Calculated gap between filled and empty levels and maximum atomic spin moment of point defects in crystals that contain magnesium

I calculated the gap between filled and empty levels and maximum atomic spin moment of 9 point defects in crystals that contain magnesium with PBEsol, using CP2K, and put the results in the table below.

| crystal | crystal structure | defect | gap between filled and empty levels (eV) | max. spin moment of an atom (μB) |
|---|---|---|---|---|
| MgSiO3 | Cmcm | Ga-doped, cell of 30 atoms | 0.00 | 0.110 |
| Mg5CdO6 | C2/m | Mg vacancy (site 2 of 3), cell of 23 atoms | 0.00 | 0.289 |
| MgTiB2O6 | R-3 | Bi-doped, cell of 40 atoms | 0.15 | 0.256 |
| Mg4Zn3O7 | R-3m | 11.1% Au | 0.23 | 0.396 |
| Mg2ZnO3 | C2/m | Au-doped, cell of 36 atoms | 0.38 | 0.435 |
| MgTiGeO5 | Amm2 | Ag-doped, cell of 48 atoms | 0.67 | 0.433 |
| Ba2MgB2O6 | R-3m | 12.5% Si | 0.99 | 0.423 |
| Mg2SiO4 | spinel | F interstitial, cell of 29 atoms | 1.38 | 0.652 |
| MgF2 | P4_2/mnm | F interstitial, cell of 25 atoms | 1.45 | 0.441 |

Ag-doped MgTiGeO5 and the F interstitial in MgF2 have nearly the same maximum atomic spin moment (0.433 μB and 0.441 μB), but their gap between filled and empty levels differs clearly: 0.67 eV against 1.45 eV. In general, the maximum atomic spin moment and the gap between filled and empty levels go up together here. Where the maximum atomic spin moment is larger, the gap between filled and empty levels tends to be larger too. I'd point to Au-doped Mg2ZnO3 and Ba2MgB2O6 with 12.5% Si as one exception. The maximum atomic spin moment is 0.435 μB for Au-doped Mg2ZnO3 and 0.423 μB for Ba2MgB2O6 with 12.5% Si, while the gap between filled and empty levels is 0.38 eV for Au-doped Mg2ZnO3 and 0.99 eV for Ba2MgB2O6 with 12.5% Si, so the gap between filled and empty levels of Au-doped Mg2ZnO3 is smaller despite its larger maximum atomic spin moment.